**Change in volume per atom and distance to the site's neighbours across point defects in crystals that contain magnesium**

We calculated the change in volume per atom and distance to the site's neighbours of 10 point defects in crystals that contain magnesium with PBE, using VASP, and collect the values below.

```
crystal	crystal structure	defect	change in volume (%)	mean distance to neighbours (Å)
SrMg2	P6_3/mmc	8.33% Zr	-2.994	3.66
Mg2ZnCd3Te6	C222	8.33% Sb	0.076	2.77
Mg2Cd4Se3S3	P-3m1	25% Ag	-1.601	2.75
MgZn2	cubic Laves	Ag-doped, cell of 24 atoms	0.757	2.67
MgZnSe2	R-3m	Al-doped, cell of 28 atoms	0.251	2.63
MgCdSe2	P3m1	12.5% P	-0.945	2.54
MgZn3O4	P3m1	Cl-doped, cell of 32 atoms	4.348	2.43
Mg5ZnO6	P2/m	F-doped, cell of 24 atoms	4.174	2.26
Mg5Zn2O7	C2/m	20% Cu	0.656	2.17
Mg3ZnO4	C2/m	Ga-doped, cell of 32 atoms	1.670	2.17
```

- At the top of the change in volume per atom range stands Cl-doped MgZn3O4 with 4.348 %. At the bottom stands SrMg2 with 8.33% Zr with -2.994 %.
- The distance to the site's neighbours and the change in volume per atom tend to move in opposite directions. Where the distance to the site's neighbours is larger, the change in volume per atom is mostly smaller.
- Cl-doped MgZn3O4 and Mg5Zn2O7 with 20% Cu go against this tendency. Cl-doped MgZn3O4 has the larger distance to the site's neighbours (2.43 Å against 2.17 Å), yet its change in volume per atom, 4.348 %, is larger than that of Mg5Zn2O7 with 20% Cu, 0.656 %.
- Crystals that contain zinc (7 in the table) reach a mean change in volume per atom of 1.705 %, compared with -1.847 % for the rest.